## Crystals that contain nitrogen: densities of states near the Fermi level

Using revPBE in GPAW 26.7.0, densities of states near the Fermi level were calculated for 13 crystals that contain nitrogen, and the table gives the results. All structures come from an earlier relaxation with PBE, a different method. The column of mean atomic mass follows from the formula alone.

| crystal | structure | DOS within 0.2 eV of the Fermi level (states/eV per atom) | mean atomic mass (u) |
|---|---|---|---|
| TaNb2N3 | Immm | 0.46 | 68.1 |
| Hf2NbN3 | P-3m1 | 0.32 | 82.0 |
| HfTiN2 | P4/nmm | 0.40 | 63.6 |
| TiNb2CN2 | P-3m1 | 0.44 | 45.6 |
| Ga4BiN3 | P-4m2 | 0.27 | 66.2 |
| In3AsPN | P3m1 | 0.12 | 77.4 |
| HfNb2CN2 | P-3m1 | 0.36 | 67.4 |
| Hf2CrN3 | P-3m1 | 0.32 | 75.2 |
| Nb3VN4 | Pm-3m | 0.56 | 48.2 |
| HfGeN2 | P4/mmm | 0.35 | 69.8 |
| GaInAsN | P3m1 | 0.29 | 68.4 |
| AlB2P2N | P3m1 | 0.25 | 20.8 |
| Ga4AsN3 | Cm | 0.08 | 49.5 |

- The density of states near the Fermi level does not follow the mean atomic mass in any clear way across these crystals.
- Taking the 3 crystals that contain arsenic as one group, their mean density of states near the Fermi level is 0.16 states/eV per atom, against 0.37 states/eV per atom for the rest.
- At the top of the range, Nb3VN4 reaches a density of states near the Fermi level of 0.56 states/eV per atom. At the bottom stands Ga4AsN3 with 0.08 states/eV per atom.